### Crystals with the fcc structure: calculated density of states near the Fermi level and Fermi velocity

For this part of the work we calculated the density of states near the Fermi level and Fermi velocity of 14 crystals with the fcc structure, using PBE+SOC as implemented in Elk, and the results are collected in the table below. All calculations start from structures that had previously been relaxed with PBE.

```
crystal  DOS within 0.2 eV of the Fermi level (states/eV per atom)  mean Fermi velocity (×10⁵ m/s)
Ni                                                           1.668                           2.780
Ti                                                           1.724                           3.363
Ru                                                           1.112                           6.565
Al                                                           0.400                          15.025
Ir                                                           0.955                           7.124
Cu                                                           0.312                          10.754
Au                                                           0.308                          12.696
Mo                                                           1.321                           5.159
In                                                           0.461                          14.094
Co                                                           1.175                           3.647
Pt                                                           1.648                           3.870
Ag                                                           0.280                          13.905
Pd                                                           2.170                           2.714
Rh                                                           1.373                           5.703
```

Looking across the table, the Fermi velocity and the density of states near the Fermi level mostly move in opposite directions, so that a higher Fermi velocity usually comes with a lower density of states near the Fermi level. The comparison between Al and Au runs the other way. Although the Fermi velocity of Al is higher, at 15.025 ×10⁵ m/s against 12.696 ×10⁵ m/s, its density of states near the Fermi level is higher, at 0.400 states/eV per atom against 0.308 states/eV per atom. The highest density of states near the Fermi level in the table belongs to Pd (2.170 states/eV per atom), and the lowest to Ag (0.280 states/eV per atom).